We calculated the electron affinity and minimum direct gap of 6 films with (110) faces using HSEsol as implemented in VASP. The table below collects the values. Before these calculations, the crystal structures had been relaxed with PBEsol.

```
crystal       crystal structure             film  electron affinity (eV)  minimum direct gap (eV)
MgSiAs2(110)              I-42d           10.5 Å                    4.15                      1.5
AlSb(110)           zinc blende           13.1 Å                    4.12                      1.8
LaTaN2O(110)               Fmmm           11.2 Å                    3.28                      2.1
SiGe(110)           zinc blende  5.9 Å, H-capped                    3.01                      2.1
SrTe(110)             rock salt           11.7 Å                    2.49                      2.1
NaCl(110)             rock salt            9.9 Å                    1.63                      5.6
```

No crystal in the table exceeded the minimum direct gap of NaCl(110), which came to 5.6 eV, and none fell below the 1.5 eV of MgSiAs2(110). Crystals with a larger minimum direct gap mostly had a smaller electron affinity.